## Sheets that contain selenium: minimum direct gap and effective hole mass

Below are minimum direct gap and effective hole mass of 9 sheets that contain selenium, calculated with r2SCAN+rVV10 using VASP. The calculations start from structures already relaxed with PBE+D3(BJ).

| crystal | form | minimum direct gap (eV) | hole mass (mₑ) |
|---|---|---|---|
| WMoSe4 | single layer | 1.65 | 0.54 |
| Mo2TeSeS2 | 2 layers | 1.01 | 2.02 |
| Sn2Se3S | 2 layers | 1.11 | 0.40 |
| GaInTeSe | 2 layers | 0.62 | 0.25 |
| ZrHf3Se8 | 2 layers | 0.67 | 0.20 |
| Ta2Se5 | 2 layers | 1.03 | 0.51 |
| WMoSe3S | 2 layers | 1.43 | 1.15 |
| GaIn5Te2Se4 | 2 layers | 1.22 | 1.44 |
| Sn3Se4S2 | 2 layers | 1.00 | 0.37 |

As a rule, the entries with a larger minimum direct gap are also those with a larger effective hole mass. The trend does not hold for WMoSe4 and Mo2TeSeS2. Although the minimum direct gap of WMoSe4 is larger (1.65 eV versus 1.01 eV), its effective hole mass is smaller (0.54 mₑ versus 2.02 mₑ).

The mean effective hole mass is 1.24 mₑ among the 3 crystals that contain tellurium and 0.53 mₑ among the others. At the top of the range in effective hole mass stands Mo2TeSeS2 with 2.02 mₑ. At the bottom stands ZrHf3Se8 with 0.20 mₑ.